**Calculated density of states near the Fermi level and work function for films that contain tin**

Listed below are 11 films that contain tin together with their density of states near the Fermi level and work function. All values were obtained from PBE calculations performed in VASP. The crystal structures were relaxed beforehand with PBEsol.

| crystal | crystal structure | film | DOS within 0.2 eV of the Fermi level (states/eV per atom) | work function (eV) |
|---|---|---|---|---|
| LiCdSn(11-20) | P6_3/mmc | 9.6 Å | 0.33 | 4.0 |
| CdNiSn2(10-10) | P-3m1 | 11.0 Å | 0.45 | 4.2 |
| CuSn4(110) | Ccce | 5.6 Å | 0.42 | 4.3 |
| AuSn(10-10) | NiAs type | 11.3 Å | 0.49 | 4.3 |
| Ti3Sn(001) | Cmcm | 9.4 Å | 1.37 | 4.3 |
| PtSn(10-10) | NiAs type | 14.3 Å | 0.43 | 4.3 |
| LiGaSnAs2(11-20) | – | 8 Å, Ga at the surface | 0.28 | 4.4 |
| SnC(001) | Pnnm | 7.1 Å | 0.27 | 4.4 |
| Mo3Sn(0001) | P6_3/mmc | 9.3 Å | 0.47 | 4.5 |
| NiCuAg4Sn2(100) | – | 9 Å, Cu at the surface | 0.45 | 4.6 |
| NiAg4AuSn2(100) | – | 9 Å, Au at the surface | 0.43 | 4.7 |

Within the present data, the work function gives little indication of the density of states near the Fermi level. Values of the density of states near the Fermi level lie between 0.27 states/eV per atom, for SnC(001), and 1.37 states/eV per atom, for Ti3Sn(001).